## Calculated defect formation energy, maximum gap near the Fermi level and maximum shift of a host atom of hydrogen interstitials in crystals that contain oxygen

For this part of the work we calculated the defect formation energy, maximum gap near the Fermi level and maximum shift of a host atom of 8 hydrogen interstitials in crystals that contain oxygen, using PBEsol as implemented in GPAW, and the results are collected in the table below.

```
crystal,crystal structure,defect,defect formation energy (eV),max. gap near the Fermi level (eV),max. shift of a host atom (Å)
WO3,ReO3 type,"H interstitial, cell of 33 atoms",2.4,0.2,0.0
SrTiO3,cubic perovskite,"H interstitial, cell of 41 atoms",3.2,1.0,0.2
HfGeO4,Cmmm,"H interstitial, cell of 25 atoms",0.5,1.8,0.2
SnO2,P4_2/mnm,"H interstitial, cell of 25 atoms",0.5,1.1,0.4
GeO2,P4_12_12,"H interstitial, cell of 25 atoms",1.1,2.9,0.4
BiAsO4,P2_1/c,"H interstitial, cell of 25 atoms",0.6,1.5,0.5
SiO2,P3_221,"H interstitial, cell of 28 atoms",3.5,4.3,0.7
Si2CO6,C2,"H interstitial, cell of 37 atoms",2.0,3.0,0.9
```

There is a general tendency for the maximum shift of a host atom to be larger where the maximum gap near the Fermi level is larger, even if not every crystal follows it. This tendency does not hold everywhere. The H interstitial in HfGeO4 has a larger maximum gap near the Fermi level than the H interstitial in SnO2 (1.8 eV against 1.1 eV), yet its maximum shift of a host atom of 0.2 Å is smaller than the 0.4 Å of the H interstitial in SnO2. The largest maximum gap near the Fermi level in the table belongs to the H interstitial in SiO2 (4.3 eV), and the smallest to the H interstitial in WO3 (0.2 eV). The defect energies are for neutral defects, taking the pure elements as the reservoir for the atoms that are added or removed.